The volume per atom and maximum zone-centre phonon frequency without LO shift in this table come from PET-OMat-S calculations in UPET and cover 8 crystals of space group Pm.

```
crystal      volume per atom (Å³)  max. phonon at Γ, no LO shift (cm⁻¹)
In3BSb4                     31.24                                   495
PdPt2RuSi4                  14.87                                   415
Co8Si7Ge                    11.91                                   412
Ni3PdSi4                    12.87                                   404
Pt7IrSi6Ge2                 15.55                                   396
AlNi2Cu3                    11.86                                   340
AlGa5Sb6                    30.05                                   310
Co3PtGe4                    14.19                                   293
```

In this set, volume per atom and maximum zone-centre phonon frequency without LO shift do not seem to be related in any clear way. Of all entries, In3BSb4 has the largest volume per atom, at 31.24 Å³, and AlNi2Cu3 has the smallest, at 11.86 Å³.